## Crystals that contain titanium: densities

The table lists the densities of 11 crystals that contain titanium, calculated with PBE in CP2K. The mean atomic mass is not a calculated result but follows from the formula.

| crystal | mean atomic mass (u) | density (g/cm³) |
|---|---|---|
| TiGaAgPd (F-43m) | 82.97 | 8.6 |
| Ti3PtSi4 (Pm) | 56.38 | 6.2 |
| BaTiS3 (Amm2) | 56.28 | 4.0 |
| TiTaVC3 (I4mm) | 52.63 | 8.6 |
| LaLuTi2O6 (P4/mmm) | 50.56 | 7.0 |
| Sr2HfTiO6 (Fm-3m) | 49.76 | 6.3 |
| TiNbSi2 (Cmmm) | 49.24 | 5.3 |
| TiSn2O6 (C222) | 42.36 | 3.1 |
| TiGeN2 (R-3m) | 37.13 | 5.5 |
| ZrTi3O8 (P1) | 30.23 | 4.0 |
| TiPO4 (Cmcm) | 23.81 | 3.6 |

Crystals with a higher mean atomic mass mostly have a higher density. BaTiS3 runs against this: its mean atomic mass is higher than that of Sr2HfTiO6 (56.28 u against 49.76 u), but its density is lower (4.0 g/cm³ against 6.3 g/cm³). BaTiS3 is less dense than Sr2HfTiO6 although its atoms are heavier, because they take up more room: 23.3 Å³ per atom against 13.2 Å³. Density is mean atomic mass divided by volume per atom, so this accounts for the difference. Another pair runs against the tendency: Ti3PtSi4 has the higher mean atomic mass (56.38 u, against 52.63 u for TiTaVC3) but the lower density (6.2 g/cm³, against 8.6 g/cm³). The volume per atom of Ti3PtSi4, 15.0 Å³, exceeds that of TiTaVC3, 10.2 Å³, by enough to outweigh the heavier atoms of Ti3PtSi4. This is why Ti3PtSi4 is the less dense of the two. The densities are probably slightly low, since PBE usually gives slightly larger volumes than measured.